### Calculated band gaps of crystals that contain sulfur

The table collects the calculated band gaps of 15 crystals that contain sulfur, obtained with revPBE+D3(BJ) as implemented in Quantum ESPRESSO. Prior to these calculations, the structures were relaxed with PBE. The mean atomic mass is not a result of the calculations but follows directly from the chemical formula.

```
crystal    structure  band gap (eV)  mean atomic mass (u)
Hg2SeS          P3m1            0.0                128.05
NaBiSeS          R3m            1.4                 85.75
Cd2SeS          P3m1            0.8                 83.96
CdS         wurtzite            1.3                 72.23
CdS        rock salt            0.4                 72.23
CdS      zinc blende            1.2                 72.23
La2SO2         P-3m1            3.2                 68.38
ZnCd3S4           Cm            1.3                 66.36
NaSbSeS          R3m            0.9                 63.95
Zn2SeS          P3m1            1.5                 60.45
Cu2SeS          P3m1            0.0                 59.53
NaAsSeS          R3m            1.0                 52.24
NaPSeS           R3m            0.7                 41.25
Mg2SeS          P3m1            2.9                 39.91
Li3SeS2       P4/mmm            0.0                 27.32
```

No steady rise or fall in the band gap is observed when a single element is replaced by its heavier group homologues (NaPSeS 0.7 eV, NaAsSeS 1.0 eV, NaSbSeS 0.9 eV, NaBiSeS 1.4 eV). A clear correlation between mean atomic mass and band gap is not found in the present data. A similar mean atomic mass does not imply a similar band gap, as shown by Zn2SeS (60.45 u, 1.5 eV) and Cu2SeS (59.53 u, 0.0 eV).